### Results for crystals that contain niobium: density and volume per atom

For 12 crystals that contain niobium, density and volume per atom were calculated with r2SCAN+D3(BJ) in the unnamed plane-wave code and are given in the table.

```
crystal           density (g/cm³)  volume per atom (Å³)
NbW (Cmmm)                 13.905                16.524
NbW2C3 (P-3m1)             13.024                10.553
Hf2TiNbN2 (Amm2)           10.408                13.981
TiNb2N3 (Immm)              7.478                10.203
NbWSeS3 (Cm)                6.445                19.404
NbO2 (Cm)                   5.635                12.269
NbAl4Mo (P2)                5.228                15.710
ZrHf2Nb2S10 (Cm)            5.015                21.074
NbSO (Pm)                   4.671                16.703
NbSnSeS3 (Cm)               4.641                23.063
Nb3SnS8 (P-3m1)             4.327                20.913
CaMg14Nb (P-6m2)            2.196                22.361
```

At the top of the range in volume per atom stood NbSnSeS3 with 23.063 Å³, and at the bottom TiNb2N3 with 10.203 Å³. Where the volume per atom was larger, the density was mostly lower. NbW and TiNb2N3 did not fit the tendency. NbW had the larger volume per atom, 16.524 Å³ against 10.203 Å³, and still the higher density, 13.905 g/cm³ against 7.478 g/cm³. Mean atomic mass explains why NbW was denser than TiNb2N3 even with a larger volume per atom. Its atoms averaged 138.4 u, those of TiNb2N3 only 45.9 u, and density is the mean atomic mass divided by the volume per atom. A similar volume per atom (16.524 Å³ for NbW, 16.703 Å³ for NbSO) did not mean a similar density, which came out as 13.905 g/cm³ and 4.671 g/cm³. The 5 crystals that contain sulfur had a mean volume per atom of 20.231 Å³, the others one of 14.514 Å³.